We calculated the mean nearest-neighbour distance and density of 10 crystals of space group P3m1 with PET-OMat-S, using UPET, and collected the results in the table below. The mean atomic mass comes straight from the formula, not from the calculations.

```
crystal    mean nearest-neighbour distance (Å)  mean atomic mass (u)  density (g/cm³)
TaNbW                                   2.7594                   153           14.046
AlRuW                                   2.6724                   104           11.450
InCoAu2Sn                               2.7529                   137           10.904
Ta2V3CN4                                2.1189                    58            9.965
TaBC2                                   1.8348                    54            8.543
Sc2TaNbN4                               2.2083                    52            7.917
TiNbCN                                  2.2142                    42            6.354
ZnCd5Te6                                2.8193                   116            5.473
Cd3HgS4                                 2.5753                    83            5.240
ZnSiCS                                  2.0491                    34            4.009
```

- There is a clear tendency here. Where the mean nearest-neighbour distance is larger, the mean atomic mass is usually higher too.
- The tendency does not hold for TiNbCN and Ta2V3CN4. With 2.2142 Å, TiNbCN has a larger mean nearest-neighbour distance than Ta2V3CN4 (2.1189 Å), while its mean atomic mass, 42 u, is lower than that of Ta2V3CN4 (58 u).
- The range of mean nearest-neighbour distance runs from 1.8348 Å for TaBC2 up to 2.8193 Å for ZnCd5Te6.